# Mean nearest-neighbour distance, work function and surface energy of films with (100) faces

Here we have calculated the mean nearest-neighbour distance, work function and surface energy for 10 films with (100) faces, using PBEsol as the method and VASP 6.6.1 as the program, and collected the results in a table.

| crystal | crystal structure | film | mean nearest-neighbour distance (Å) | work function (eV) | surface energy (J/m²) |
|---|---|---|---|---|---|
| ZrCo2Si2(100) | I4/mmm | 7.4 Å | 2.322 | 4.6 | 2.88 |
| CoP(100) | Pnma | 10.0 Å | 2.176 | 5.2 | 2.33 |
| MgZnO2(100) | Pmmn | 4.5 Å | 2.067 | 4.4 | 2.08 |
| Ni2Cu5(100) | C2/m | 4.1 Å | 2.403 | 4.6 | 2.07 |
| Pt2Si(100) | I4/mmm | 11.8 Å | 2.437 | 5.3 | 1.83 |
| TiSi(100) | Cmmm | 10.8 Å | 2.607 | 3.9 | 1.76 |
| PtSi(100) | Pnma | 14.0 Å | 2.395 | 5.1 | 1.74 |
| CsZr2As2(100) | I4/mmm | 4.5 Å | 2.812 | 3.1 | 0.98 |
| BaNi2AsP(100) | I4mm | 5.9 Å | 2.421 | 3.4 | 0.96 |
| Mg2Hg(100) | Pnma | 6.1 Å | 2.853 | 3.6 | 0.72 |

There is a clear inverse trend between the surface energy and the mean nearest-neighbour distance. On the whole, the crystals with a higher surface energy show a smaller mean nearest-neighbour distance. Not every pair follows the trend, however. ZrCo2Si2(100) has a higher surface energy than MgZnO2(100), with 2.88 J/m² compared with 2.08 J/m², but its mean nearest-neighbour distance of 2.322 Å is larger than the 2.067 Å of MgZnO2(100).